Computed electron affinity and band gap for single layers

Calculations with PBE in GPAW were carried out for 13 single layers. The resulting electron affinity and band gap are summarized in the table. The crystal structures had previously been relaxed with LDA.

| crystal | electron affinity (eV) | band gap (eV) |
|---|---|---|
| WS2 | 3.69 | 1.99 |
| ZrSnS4 | 6.18 | 0.31 |
| Sn4TeSe2S | 3.41 | 0.43 |
| MgO | 1.53 | 3.81 |
| MoS2 | 4.08 | 1.84 |
| HfSeS | 5.01 | 0.68 |
| TaReS4 | 4.30 | 1.41 |
| Zr2PtSnSe8 | 5.03 | 0.36 |
| Cd2SeS | 4.61 | 0.49 |
| Sn2TeSe | 3.40 | 0.39 |
| Pb2SeS | 2.83 | 1.37 |
| PbO | 2.16 | 2.40 |
| PtSnSe4 | 4.56 | 0.83 |

Values of the band gap range from 0.31 eV for ZrSnS4 to 3.81 eV for MgO. Across the table, a larger electron affinity mostly coincides with a smaller band gap. An exception to this tendency is provided by TaReS4 and Sn2TeSe: TaReS4 has the larger electron affinity of the two (4.30 eV against 3.40 eV), yet its band gap (1.41 eV) is larger than that of Sn2TeSe (0.39 eV). For the remaining crystals the mean band gap is 1.96 eV, whereas for the 7 crystals that contain selenium it is 0.65 eV.